Point defects in crystals that contain germanium and their distance to the site's neighbours, substitution energy and change in volume per atom

This table collects distance to the site's neighbours, substitution energy and change in volume per atom for 8 point defects in crystals that contain germanium, each calculated with PET-OMAD-S+D3(BJ) in UPET 0.3.1.

| crystal | crystal structure | defect | mean distance to neighbours (Å) | substitution energy (eV) | change in volume (%) |
|---|---|---|---|---|---|
| GeSn3O8 | Cmmm | In-doped, cell of 24 atoms | 2.12 | 2.073 | 1.226 |
| Ru4Si3Ge | R3 | In-doped, cell of 32 atoms | 2.75 | 1.703 | 1.469 |
| MgGeP2 | I-42d | Sb-doped, cell of 32 atoms | 2.48 | 0.994 | 1.560 |
| GeC | P3m1 | B-doped, cell of 30 atoms | 1.73 | 0.856 | -2.952 |
| SiGe7 | Pmn2_1 | Sb-doped, cell of 32 atoms | 2.61 | 0.691 | 2.175 |
| Ge5Sn3 | P3m1 | In-doped, cell of 32 atoms | 2.57 | 0.448 | -0.141 |
| ZnCu2GeS4 | I-42m | Si-doped, cell of 40 atoms | 2.15 | -0.858 | -0.692 |
| Ti4GeC3 | P-43m | P-doped, cell of 32 atoms | 2.32 | -2.438 | -0.710 |

Crystals with a larger change in volume per atom mostly have a larger distance to the site's neighbours as well. In-doped GeSn3O8 and P-doped Ti4GeC3 go against this: In-doped GeSn3O8 has the larger change in volume per atom of the two (1.226 % against -0.710 %), yet its distance to the site's neighbours is smaller, 2.12 Å against 2.32 Å.

Defect energies here are for neutral defects, with atoms exchanged with the pure elements.